Mean nearest-neighbour distance, minimum direct gap and electron affinity of films with (100) faces

This table gathers 11 films with (100) faces and gives the mean nearest-neighbour distance, minimum direct gap and electron affinity of each, as PBE predicts them in SIESTA.

| crystal | crystal structure | film | mean nearest-neighbour distance (Å) | minimum direct gap (eV) | electron affinity (eV) |
|---|---|---|---|---|---|
| GeO2(100) | P4_12_12 | 10.0 Å | 1.794 | 2.756 | 5.38 |
| MgZn2O3(100) | C2 | 14.5 Å | 1.973 | 1.666 | 3.90 |
| LaNbSi2O8(100) | I-4m2 | 3.4 Å | 1.746 | 1.117 | 5.47 |
| HfO2(100) | P4_2/nmc | 9.0 Å | 2.064 | 3.351 | 1.75 |
| InTe(100) | I4/mcm | 8.6 Å | 3.019 | 0.786 | 4.28 |
| Pb2SeS(100) | Pmmn | 4.3 Å | 2.788 | 1.899 | 3.01 |
| AlGaO3(100) | C2/m | 11.8 Å | 1.829 | 2.959 | 4.27 |
| HfTiO4(100) | Pmn2_1 | 3.9 Å | 1.849 | 4.191 | 3.24 |
| IrWO4(100) | P-42_1m | 9.2 Å | 1.919 | 0.293 | 5.05 |
| ZrO2(100) | – | 9 Å, Zr at the surface | 2.073 | 2.977 | 2.16 |
| Al2GaAs3(100) | I-4m2 | 6.0 Å | 2.487 | 0.692 | 4.75 |

The largest minimum direct gap belongs to HfTiO4(100) (4.191 eV) and the smallest to IrWO4(100) (0.293 eV). The table shows an opposing tendency: a larger electron affinity usually goes with a smaller minimum direct gap. With an electron affinity of 5.38 eV, GeO2(100) outranks InTe(100) at 4.28 eV. Its minimum direct gap, however, comes out larger: 2.756 eV for GeO2(100) against 0.786 eV for InTe(100). On average, the minimum direct gap comes to 2.414 eV for the 8 crystals that contain oxygen and to 1.126 eV for the rest.